Comparison of films with (11-20) faces by surface energy, electron affinity, minimum direct gap and mean nearest-neighbour distance

Below are the surface energy, electron affinity, minimum direct gap and mean nearest-neighbour distance of 12 films with (11-20) faces, obtained from r2SCAN+D3(BJ)-ATM calculations in the unnamed plane-wave code.

| crystal | crystal structure | film | surface energy (J/m²) | electron affinity (eV) | minimum direct gap (eV) | mean nearest-neighbour distance (Å) |
|---|---|---|---|---|---|---|
| Zr2AuIrSn2(11-20) | R3m | 4.5 Å | 1.80 | 3.9 | 0.3 | 2.63 |
| Al3InBAs5(11-20) | R3m | 5.9 Å | 0.71 | 4.5 | 0.3 | 2.31 |
| Sc3AlN4(11-20) | R-3m | 7.7 Å | 3.17 | 2.9 | 0.6 | 2.07 |
| ScInN2(11-20) | P3m1 | 8.9 Å | 1.78 | 3.2 | 1.6 | 2.07 |
| Ca2NCl(11-20) | R-3m | 10.9 Å | 1.21 | 1.4 | 1.7 | 2.44 |
| Ga2BSbAs2(11-20) | P3m1 | 3.9 Å | 0.70 | 3.8 | 1.8 | 2.23 |
| AlGaInP3(11-20) | P3m1 | 7.9 Å | 0.93 | 4.0 | 1.9 | 2.36 |
| CuScO2(11-20) | R-3m | 9.6 Å | 1.35 | 1.7 | 2.6 | 1.87 |
| Li2TaNbO6(11-20) | R-3 | 7.7 Å | 1.46 | 4.0 | 3.3 | 1.91 |
| LiTaO3(11-20) | R3c | 10.4 Å | 1.58 | 3.2 | 4.0 | 1.89 |
| LaAlO3(11-20) | R-3c | 10.7 Å | 1.71 | 2.2 | 4.3 | 1.97 |
| RbSbF6(11-20) | R-3 | 3.9 Å | 0.18 | 3.3 | 6.7 | 2.00 |

At the top of the mean nearest-neighbour distance scale stands Zr2AuIrSn2(11-20) with 2.63 Å, at the bottom CuScO2(11-20) with 1.87 Å. Ordered by mean nearest-neighbour distance, the crystals fall roughly into the reverse order of minimum direct gap. The trend does not hold for RbSbF6(11-20) relative to CuScO2(11-20). The mean nearest-neighbour distance is larger for RbSbF6(11-20) (2.00 Å) than for CuScO2(11-20) (1.87 Å), while the minimum direct gap is larger for RbSbF6(11-20) (6.7 eV) than for CuScO2(11-20) (2.6 eV).